**Data on point defects in crystals that contain molybdenum: density of states near the Fermi level and substitution energy**

This table collects calculated density of states near the Fermi level and substitution energy for 14 point defects in crystals that contain molybdenum, obtained with r2SCAN+D3(BJ) as implemented in the unnamed code.

| crystal | crystal structure | defect | DOS within 0.4 eV of the Fermi level (states/eV per atom) | substitution energy (eV) |
|---|---|---|---|---|
| ZrMo3Te8 | Pm | P-doped, cell of 24 atoms | 0.5 | 0.52 |
| ZrMoN2 | P-6m2 | B-doped, cell of 36 atoms | 0.5 | 1.07 |
| WMo2SnTe8 | Pm | Sb-doped, cell of 24 atoms | 0.4 | 0.73 |
| Nb2WMoS8 | Pmm2 | Se-doped, cell of 24 atoms | 0.4 | 0.48 |
| VMo3Te8 | Pm | P-doped, cell of 24 atoms | 0.4 | 0.46 |
| TiTaMo2S8 | Pmm2 | P-doped, cell of 48 atoms | 0.4 | 1.52 |
| NbMoS4 | Cm | Bi-doped, cell of 36 atoms | 0.4 | 2.05 |
| TaMoSe2S2 | P-6m2 | As-doped, cell of 24 atoms | 0.4 | 2.44 |
| NbW2MoSe8 | P3m1 | In-doped, cell of 48 atoms | 0.3 | 4.04 |
| W2Mo2Te7Se | Pm | Bi-doped, cell of 24 atoms | 0.3 | 1.14 |
| TiMo3Te2Se6 | Imm2 | Br-doped, cell of 24 atoms | 0.3 | 0.28 |
| TiPdMoS6 | Cm | As-doped, cell of 27 atoms | 0.2 | 1.23 |
| W3MoTe4S4 | Pm | P-doped, cell of 24 atoms | 0.2 | 1.27 |
| TaMo3Se2S6 | Pm | Br-doped, cell of 24 atoms | 0.1 | 0.00 |

At 4.04 eV, the substitution energy of In-doped NbW2MoSe8 is the highest in the table, while Br-doped TaMo3Se2S6 has the lowest, 0.00 eV. In this set of crystals, the density of states near the Fermi level does not follow the substitution energy in any clear way. Only neutral defects are considered. The energies take the pure elements as the source and sink of exchanged atoms.